For 10 crystals that contain arsenic, we calculated the volume per atom and band gap with vdW-DF-cx, using SIESTA. The results are collected in the following table. The column with the mean atomic mass needs no calculation, since the formula alone determines it.

```
crystal             volume per atom (Å³)  mean atomic mass (u)  band gap (eV)
In4BSb4As (R3m)                     30.8                   103            0.0
In4SbAs2P (R3m)                     29.9                    95            0.0
In5As4P (Imm2)                      28.3                    90            0.0
Cs2AgAsCl6 (Fm-3m)                  28.1                    66            1.1
Ga2In4Sb2AsP3 (Cm)                  27.6                    84            0.0
ZnCdAs4 (F222)                      23.7                    80            0.4
Al5As4P (R3m)                       22.9                    47            1.4
Mg4ZnCdAs4 (Pm)                     21.2                    57            0.5
SrTiNi2As2 (R3m)                    18.3                    67            0.0
NaLi2As (Heusler)                   17.0                    28            1.2
```

Splitting the table helps here: the 4 crystals that contain indium have an average band gap of 0.0 eV, the other crystals one of 0.8 eV. The band gap and the mean atomic mass tend to move in opposite directions: where the band gap is larger, the mean atomic mass is usually lower. Cs2AgAsCl6 and Mg4ZnCdAs4 go against this tendency. With a band gap of 1.1 eV, Cs2AgAsCl6 is above Mg4ZnCdAs4 (0.5 eV), while the mean atomic mass of Cs2AgAsCl6, 66 u, is higher than that of Mg4ZnCdAs4, 57 u.